Films that contain indium: calculated electron affinity and minimum direct gap

We calculated the electron affinity and minimum direct gap of 15 films that contain indium using PBE as implemented in the unnamed code, and the results are collected in the following table.

```
crystal             crystal structure                    film  electron affinity (eV)  minimum direct gap (eV)
AlInO3(11-20)                     R3c                  10.4 Å                   4.838                      1.8
ScInO3(11-20)                     R3c                  10.9 Å                   4.571                      2.0
GaInAs2(11-20)                    R3m                   6.3 Å                   4.515                      0.8
InAs(110)                 zinc blende                  17.5 Å                   4.501                      0.3
InCuO2(11-20)                P6_3/mmc                   6.7 Å                   4.462                      0.3
Ga3InN4(010)                       Cm                   6.6 Å                   4.456                      1.2
AlIn4Sb3As2(11-20)                R3m                   6.8 Å                   4.421                      0.6
InB3Sb2P2(11-20)                  R3m                   7.4 Å                   4.329                      0.8
InP(110)                            –   8 Å, P at the surface                   4.028                      1.2
ScAlIn2N4(010)                     Cm                   5.2 Å                   3.915                      0.7
In3AsP2(11-20)                   P3m1                   4.3 Å                   3.575                      1.7
In2WO6(001)                  P4_2/mnm                   9.6 Å                   3.528                      1.4
ScInN2(11-20)                       –  7 Å, Sc at the surface                   3.275                      1.4
Y3In2N5(11-20)                   R-3m                   6.9 Å                   3.078                      0.5
YSc3In3Bi2N9(010)                   –  7 Å, Bi at the surface                   3.042                      0.7
```

The minimum direct gap does not follow the electron affinity in any evident way across this set. A similar electron affinity, 4.501 eV for InAs(110) and 4.456 eV for Ga3InN4(010), does not imply a similar minimum direct gap: the values are 0.3 eV and 1.2 eV.